# Crystals with the rock-salt structure: calculated elastic constant C44, elastic constant C11, shear modulus and lattice parameter a

The table below lists the elastic constant C44, elastic constant C11, shear modulus and lattice parameter a of 11 crystals with the rock-salt structure, which I calculated with MACE-MPA-0 in MACE.

| crystal | C44 (GPa) | C11 (GPa) | shear modulus (GPa) | a (Å) |
|---|---|---|---|---|
| InS | 12.5 | 91.16 | 17.6 | 5.6524 |
| VN | 66.6 | 496.59 | 94.0 | 4.0697 |
| SnTe | 11.7 | 97.22 | 20.8 | 6.3971 |
| RbH | 8.5 | 33.25 | 9.8 | 5.9910 |
| YS | 29.1 | 216.79 | 47.9 | 5.5399 |
| LaP | 39.8 | 149.84 | 47.2 | 6.0574 |
| LaO | 56.0 | 269.27 | 64.5 | 5.0999 |
| SiC | 232.0 | 426.33 | 204.3 | 4.0892 |
| LiBr | 19.3 | 42.17 | 16.0 | 5.5273 |
| ZrS | 16.5 | 288.16 | 40.2 | 5.2364 |
| GaTe | 19.2 | 89.06 | 23.0 | 5.9213 |

In general, a higher shear modulus goes with a higher elastic constant C11 in this set, with some exceptions. Not every crystal fits. Compared with ZrS, YS has a higher shear modulus (47.9 GPa versus 40.2 GPa) but a lower elastic constant C11 (216.79 GPa versus 288.16 GPa). The shear modulus ranges from 9.8 GPa for RbH to 204.3 GPa for SiC.